## Crystals of space group P3m1, mean nearest-neighbour distance, density of states near the Fermi level and basal-plane product of resistivity and mean free path

We calculated mean nearest-neighbour distance, density of states near the Fermi level and basal-plane product of resistivity and mean free path for 19 crystals of space group P3m1 with PBE, running VASP. The values follow. Mean atomic mass needs no calculation and is derived from the formula.

| crystal | mean nearest-neighbour distance (Å) | DOS within 0.2 eV of the Fermi level (states/eV per atom) | basal-plane product of resistivity and mean free path (×10⁻¹⁶ Ω m²) | mean atomic mass (u) |
|---|---|---|---|---|
| WSi2C3 | 1.9296 | 0.3 | 18.39 | 46.01 |
| TaSi2C3 | 1.9473 | 0.4 | 24.25 | 45.53 |
| Ga3AsN2 | 2.0513 | 0.1 | 35.86 | 52.02 |
| VMoC | 2.0567 | 0.5 | 10.70 | 52.97 |
| NbAlC2 | 2.0633 | 0.2 | 36.88 | 35.98 |
| HfCrWC3 | 2.1641 | 0.3 | 25.36 | 75.06 |
| HfVWC3 | 2.1720 | 0.5 | 10.65 | 74.88 |
| Ta2NbCN2 | 2.2294 | 0.4 | 9.90 | 82.47 |
| ZrHf2CN2 | 2.2658 | 0.3 | 8.89 | 81.37 |
| NiPtSi | 2.3422 | 0.4 | 11.92 | 93.95 |
| NiPdSi | 2.3425 | 0.4 | 10.49 | 64.40 |
| CoNiGe | 2.3889 | 0.8 | 9.69 | 63.42 |
| AlNi | 2.4467 | 0.6 | 11.51 | 42.84 |
| Al3NiPt | 2.4864 | 0.2 | 13.63 | 66.94 |
| AlNiRh | 2.4877 | 0.6 | 7.36 | 62.86 |
| AlCo2Cu | 2.4894 | 0.9 | 8.96 | 52.10 |
| CoNiRu | 2.5223 | 1.5 | 4.58 | 72.90 |
| CoPdPt | 2.6199 | 1.1 | 5.37 | 120.14 |
| TiAl2Ag | 2.8169 | 0.9 | 10.10 | 52.43 |

Broadly, basal-plane product of resistivity and mean free path falls as density of states near the Fermi level rises. AlNi and ZrHf2CN2 go against this tendency. The density of states near the Fermi level of AlNi is 0.6 states/eV per atom and that of ZrHf2CN2 is 0.3 states/eV per atom, but the basal-plane product of resistivity and mean free path of AlNi, 11.51 ×10⁻¹⁶ Ω m², is larger than that of ZrHf2CN2, 8.89 ×10⁻¹⁶ Ω m². Some of these crystals exist only on paper, and calculations like these do not tell whether all of them can be made.